## Silicon vacancies: maximum shift of a host atom, density of states near the Fermi level, defect formation energy and outward shift of the neighbours

What we had here were 11 silicon vacancies, and for each of them we calculated the maximum shift of a host atom, density of states near the Fermi level, defect formation energy and outward shift of the neighbours with PBEsol, using VASP.

\begin{tabular}{lrrrrrr}
\hline
crystal & crystal structure & defect & max. shift of a host atom (Å) & DOS within 0.4 eV of the Fermi level (states/eV per atom) & defect formation energy (eV) & mean outward shift of neighbours (Å) \\
\hline
Si2Sn3 & R-3m & Si vacancy (next to 4 Sn), cell of 29 atoms & 1.83 & 0.229 & 0.664 & -0.48 \\
Si3Sn2 & R3m & Si vacancy (site 6 of 6), cell of 29 atoms & 0.78 & 0.203 & 1.540 & -0.46 \\
Li2Si & R-3m & Si vacancy, cell of 23 atoms & 0.58 & 0.263 & 1.143 & -0.33 \\
TiIrSi2 & Pmc2\_1 & Si vacancy (next to 4 Ir, 2 Si and 3 Ti), cell of 31 atoms & 0.41 & 0.597 & 0.689 & -0.07 \\
TaSiC2 & R3m & Si vacancy, cell of 27 atoms & 0.39 & 0.279 & 3.828 & 0.34 \\
TiNbSi4 & Amm2 & Si vacancy (site 1 of 4), cell of 29 atoms & 0.26 & 0.319 & 0.025 & -0.06 \\
Ti2TaNbSi8 & Cm & Si vacancy (site 4 of 6), cell of 23 atoms & 0.19 & 0.291 & 0.600 & -0.02 \\
TiPt7Si8 & Pm & Si vacancy (site 2 of 8), cell of 31 atoms & 0.13 & 0.359 & 1.456 & 0.00 \\
ZrTi3Si3Ge & Pm & Si vacancy (site 2 of 3), cell of 31 atoms & 0.12 & 0.530 & 2.640 & -0.02 \\
Ta2Si & I4/mcm & Si vacancy, cell of 23 atoms & 0.07 & 0.679 & 1.821 & -0.07 \\
Co3NiSi8 & Cmmm & Si vacancy (next to 4 Co), cell of 23 atoms & 0.01 & 0.355 & 2.729 & -0.01 \\
\hline
\end{tabular}

Of all the crystals, the Si vacancy in Si2Sn3 had the largest maximum shift of a host atom, 1.83 Å, and the Si vacancy in Co3NiSi8 had the smallest maximum shift of a host atom, 0.01 Å. When we lined up density of states near the Fermi level against maximum shift of a host atom, the crystals with a higher density of states near the Fermi level mostly had a smaller maximum shift of a host atom, though not in every case. The Si vacancy in TiIrSi2 and the Si vacancy in Ti2TaNbSi8 were among the cases that broke the trend. With 0.597 states/eV per atom, the Si vacancy in TiIrSi2 had a density of states near the Fermi level that was higher than the 0.291 states/eV per atom of the Si vacancy in Ti2TaNbSi8, and still its maximum shift of a host atom of 0.41 Å was larger than the 0.19 Å of the Si vacancy in Ti2TaNbSi8. Likewise, when we put the Si vacancy in ZrTi3Si3Ge next to the Si vacancy in Co3NiSi8, the Si vacancy in ZrTi3Si3Ge had the higher density of states near the Fermi level at 0.530 states/eV per atom compared with 0.355 states/eV per atom, but for maximum shift of a host atom it was the other way round from what the trend suggested, with 0.12 Å for the Si vacancy in ZrTi3Si3Ge being larger than 0.01 Å for the Si vacancy in Co3NiSi8.

The defect energies were for neutral defects, with atoms exchanged with the pure elements.